Results for crystals of space group Pmc2_1 that contain germanium: Poisson's ratio and lattice parameter c

We calculated the Poisson's ratio and lattice parameter c of 15 crystals of space group Pmc2_1 that contain germanium with PET-OMat-S, using UPET 0.3.1, and collected the results in this table.

```json
[
  {"crystal": "VMoGe4", "Poisson's ratio": 0.234, "c (Å)": 6.368},
  {"crystal": "TaVGe4", "Poisson's ratio": 0.252, "c (Å)": 6.404},
  {"crystal": "Hf2SiGe", "Poisson's ratio": 0.269, "c (Å)": 6.978},
  {"crystal": "V2SiGe", "Poisson's ratio": 0.287, "c (Å)": 6.036},
  {"crystal": "NiRuGe2", "Poisson's ratio": 0.297, "c (Å)": 5.778},
  {"crystal": "CoPdGe2", "Poisson's ratio": 0.326, "c (Å)": 5.556},
  {"crystal": "Co4GeSn", "Poisson's ratio": 0.328, "c (Å)": 5.171},
  {"crystal": "NiPtSiGe", "Poisson's ratio": 0.330, "c (Å)": 5.497},
  {"crystal": "Ni2SiGe", "Poisson's ratio": 0.332, "c (Å)": 5.324},
  {"crystal": "ZrCoGe2", "Poisson's ratio": 0.339, "c (Å)": 6.279},
  {"crystal": "GaIr2Ge", "Poisson's ratio": 0.340, "c (Å)": 5.863},
  {"crystal": "PdPtGe2", "Poisson's ratio": 0.342, "c (Å)": 5.795},
  {"crystal": "Pd2SiGe", "Poisson's ratio": 0.346, "c (Å)": 5.730},
  {"crystal": "ZrPdGe2", "Poisson's ratio": 0.346, "c (Å)": 6.359},
  {"crystal": "ZrPtGe2", "Poisson's ratio": 0.363, "c (Å)": 6.412}
]
```

Among these, ZrPtGe2 has the highest Poisson's ratio (0.363) and VMoGe4 has the lowest Poisson's ratio (0.234). In this table, the Poisson's ratio and the lattice parameter c don't seem to be related in any clear way. For the 3 crystals that contain vanadium, the mean Poisson's ratio comes to 0.258. The remaining crystals average 0.330.